**Crystals of space group P2/m that contain nitrogen: calculated lattice parameter b and lattice parameter a**

The table below contains 15 crystals of space group P2/m that contain nitrogen, together with their lattice parameter b and lattice parameter a as calculated in VASP 6.6.1 with PBE.

```
crystal      b (Å)   a (Å)
VCrW2N4      2.807  4.8307
WMo3N4       2.860  4.9496
TiMo3N4      2.863  4.9456
NbMo3N4      2.885  4.9787
HfMo3N4      2.927  5.0020
ZrMo3N4      2.929  5.0240
Sc2AlGa3N6   3.081  5.2890
Hf2TiWN4     3.136  5.3435
ZrTiN2       3.138  5.4286
Sc7GaN8      3.175  5.5176
Zr2HfN2      3.257  5.6426
YScAlInN4    3.266  5.4769
Zr4Hf4SiCN6  3.288  5.7625
YSc2N3       3.296  5.7062
Sr3Mg3N4     3.916  5.8443
```

The lattice parameter a is largest for Sr3Mg3N4, at 5.8443 Å, and smallest for VCrW2N4, at 4.8307 Å. As a general tendency, the lattice parameter a is larger where the lattice parameter b is larger. An exception is found in TiMo3N4 and WMo3N4: although the lattice parameter b of TiMo3N4 is larger (2.863 Å against 2.860 Å), its lattice parameter a is smaller than that of WMo3N4 (4.9456 Å against 4.9496 Å). The 5 crystals that contain molybdenum have a mean lattice parameter a of 4.9800 Å, while the others have a mean of 5.4842 Å. It should be borne in mind that such calculations do not establish whether every one of these crystals can be made. Some are known only on paper.